The band gap, electron affinity and ionisation energy of 9 films that contain aluminium are given in the table. All of them were obtained from calculations with PW91 in SIESTA 5.4.2. The crystal structures themselves had been relaxed beforehand with a different method, PBE.

```
crystal,crystal structure,film,band gap (eV),electron affinity (eV),ionisation energy (eV)
Al2BAs3(11-20),P3m1,7.7 Å,0.928,4.2,5.12
AlInCdO4(11-20),R3m,6.7 Å,1.236,4.8,6.05
AlP(110),zinc blende,9.7 Å,1.030,4.6,5.61
Al2PN(11-20),P3m1,8.7 Å,1.119,3.8,4.94
LaAlO3(100),I4/mcm,10.8 Å,3.734,2.4,6.14
AlGa2As3(010),Imm2,6.1 Å,0.391,4.8,5.17
ScAlInN3(11-20),P3m1,9.4 Å,0.395,4.0,4.38
KAlF4(100),I-4m2,18.3 Å,6.101,2.7,8.83
AlGaAsN(11-20),P3m1,5.4 Å,0.511,4.5,5.05
```

KAlF4(100) has the largest band gap in the table, at 6.101 eV. The smallest band gap belongs to AlGa2As3(010), at 0.391 eV. The band gap and the ionisation energy mostly move together in this table, with a larger band gap usually meaning a higher ionisation energy.

Compare Al2PN(11-20) with AlGa2As3(010): the band gap is 1.119 eV for Al2PN(11-20) and 0.391 eV for AlGa2As3(010), so Al2PN(11-20) has the larger band gap. Even so, its ionisation energy of 4.94 eV is lower than the 5.17 eV of AlGa2As3(010). The 3 crystals that contain arsenic have a mean band gap of 0.610 eV, the others one of 2.269 eV.